Values of density and mean nearest-neighbour distance across crystals that contain oxygen

The table below holds the density and mean nearest-neighbour distance of 7 crystals that contain oxygen, obtained from MACE-MPA-0 calculations performed in MACE. Mean atomic masses follow from the composition and are not outputs of the calculations.

```
crystal,structure,density (g/cm³),mean atomic mass (u),mean nearest-neighbour distance (Å)
Hg2GePbO6,R-3,10.0,77.7,2.04
Ag2PdPbO4,I-4m2,8.7,74.2,2.22
CaWPb2O6,I4/m,8.3,73.4,2.13
BaTe2O6,Cmcm,5.8,54.3,2.04
ZrHfS3O,Amm2,5.4,63.6,2.32
NiO2,Fd-3m,4.8,30.2,1.88
MgZrAl2O6,Imm2,4.5,26.5,1.92
```

Among these crystals, the density of Hg2GePbO6 is highest, at 10.0 g/cm³. That of MgZrAl2O6 is lowest, at 4.5 g/cm³. Crystals with a higher density tend to have a higher mean atomic mass as well. BaTe2O6 departs from this trend: its density of 5.8 g/cm³ exceeds the 5.4 g/cm³ of ZrHfS3O, yet its mean atomic mass of 54.3 u is lower than the 63.6 u of ZrHfS3O. Although the atoms of ZrHfS3O are heavier than those of BaTe2O6, each takes up more volume (19.752 Å³ against 15.661 Å³), and this accounts for the lower density of ZrHfS3O. The 3 crystals that contain lead have a mean density of 9.0 g/cm³, the others one of 5.1 g/cm³.